None of the numbers in this table were measured. They are the mean nearest-neighbour distance and elastic constant C13 of 9 crystals of space group P3m1 that contain nitrogen, computed with PBEsol in the unnamed code.

| crystal | mean nearest-neighbour distance (Å) | C13 (GPa) |
|---|---|---|
| Hf2TiCN2 | 2.2009 | 163 |
| ZrTaNb2N4 | 2.1938 | 166 |
| Ta2W2CN3 | 2.1813 | 211 |
| Nb3VCN3 | 2.1675 | 140 |
| TiTaCN | 2.1526 | 150 |
| HfNbV2N4 | 2.1123 | 172 |
| GaInN2 | 1.9935 | 93 |
| ScAl2InN4 | 1.9647 | 116 |
| Al4PN3 | 1.9484 | 97 |

Crystals with a larger mean nearest-neighbour distance tend to have a higher elastic constant C13 as well. Compare Hf2TiCN2 and Ta2W2CN3: the mean nearest-neighbour distance is larger for Hf2TiCN2 (2.2009 Å, against 2.1813 Å), while the elastic constant C13 is lower (163 GPa, against 211 GPa).